### Substitution energy and change in volume per atom for point defects in crystals that contain phosphorus

Calculated values of substitution energy and change in volume per atom for 16 point defects in crystals that contain phosphorus follow. Method: r2SCAN. Program: VASP.

| crystal | crystal structure | defect | substitution energy (eV) | change in volume (%) |
|---|---|---|---|---|
| ZnGaPS | R3m | N-doped, cell of 28 atoms | 2.73 | -3.524 |
| NaSnP | P6_3mc | Al-doped, cell of 24 atoms | 0.23 | -1.912 |
| InP | zinc blende | Ru-doped, cell of 32 atoms | 1.82 | -1.880 |
| AlIn2AsP2 | P3m1 | Si-doped, cell of 24 atoms | 1.67 | -0.449 |
| ScP | rock salt | Zr-doped, cell of 32 atoms | 0.05 | -0.381 |
| TaNb3As2P2 | Cm | Ti-doped, cell of 24 atoms | -0.03 | -0.194 |
| MoP | WC type | S-doped, cell of 36 atoms | 0.48 | 0.016 |
| CdSiP2 | I-42d | Ge-doped, cell of 32 atoms | 0.50 | 0.699 |
| Au2PbP2 | Cmcm | Cd-doped, cell of 30 atoms | 0.54 | 0.867 |
| Ta4As3P | C2 | Sb-doped, cell of 32 atoms | 1.81 | 1.368 |
| GaIn4SbP4 | R3m | Se-doped, cell of 30 atoms | 0.29 | 1.874 |
| AlGeP | P3m1 | In-doped, cell of 24 atoms | 1.17 | 2.004 |
| Zn2PBr | P3m1 | Te-doped, cell of 36 atoms | 0.62 | 2.392 |
| CaCuP | P6_3/mmc | Cd-doped, cell of 24 atoms | 1.55 | 3.135 |
| Ga6PN5 | P3m1 | Ge-doped, cell of 36 atoms | 3.91 | 4.038 |
| InB2As2P | P3m1 | Si-doped, cell of 24 atoms | 0.70 | 4.154 |

Range of the substitution energy: from -0.03 eV for Ti-doped TaNb3As2P2 to 3.91 eV for Ge-doped Ga6PN5. Across these crystals, the change in volume per atom does not follow the substitution energy in any clear way.

Averaged over the 3 crystals that contain gallium, the substitution energy is 2.31 eV. Averaged over the others, it is 0.85 eV. Similar substitution energy, different change in volume per atom: Ru-doped InP with 1.82 eV and -1.880 %, Sb-doped Ta4As3P with 1.81 eV and 1.368 %. Defect energies are for neutral defects and for atoms exchanged with the pure elements.